Calculations with PBE in CP2K 2026.2 gave the maximum atomic spin moment and gap between filled and empty levels of 8 point defects in crystals that contain yttrium, which are collected in the table. Before these calculations, the structures were relaxed with PBEsol, which is not the method used here.

| crystal | crystal structure | defect | max. spin moment of an atom (μB) | gap between filled and empty levels (eV) |
|---|---|---|---|---|
| Y2Se2S | P-6m2 | Y vacancy (6-fold site), −1% biaxial strain in the (0001) plane, cell of 34 atoms | 0.2 | 0.0 |
| LaYAl2O6 | R32 | Al vacancy, cell of 39 atoms | 0.5 | 0.1 |
| YAlGaInO6 | R3 | Sn-doped, cell of 40 atoms | 0.6 | 0.0 |
| CaY2Te2Se2 | P2/m | Bi-doped, cell of 28 atoms | 0.6 | 0.2 |
| YAl2GaN4 | P-42m | Y vacancy, cell of 31 atoms | 0.7 | 0.7 |
| Y2TaNbO8 | C2 | far pair of N dopants, cell of 24 atoms | 0.8 | 0.4 |
| YScSi2O7 | C2 | 14.3% N | 0.9 | 1.3 |
| YAlIn2O6 | R3 | 25% Ce | 1.0 | 1.9 |

- The largest maximum atomic spin moment in the table is that of YAlIn2O6 with 25% Ce, at 1.0 μB, and the smallest is that of the Y vacancy in Y2Se2S, at 0.2 μB.
- The data show that a larger maximum atomic spin moment is usually found alongside a larger gap between filled and empty levels.
- One departure from this concerns the Al vacancy in LaYAl2O6 and Sn-doped YAlGaInO6. Although the gap between filled and empty levels of the Al vacancy in LaYAl2O6 is larger, at 0.1 eV against 0.0 eV, its maximum atomic spin moment is smaller, at 0.5 μB against 0.6 μB.
- For the 5 entries that contain oxygen, the mean maximum atomic spin moment comes to 0.8 μB. The rest of the table averages 0.5 μB.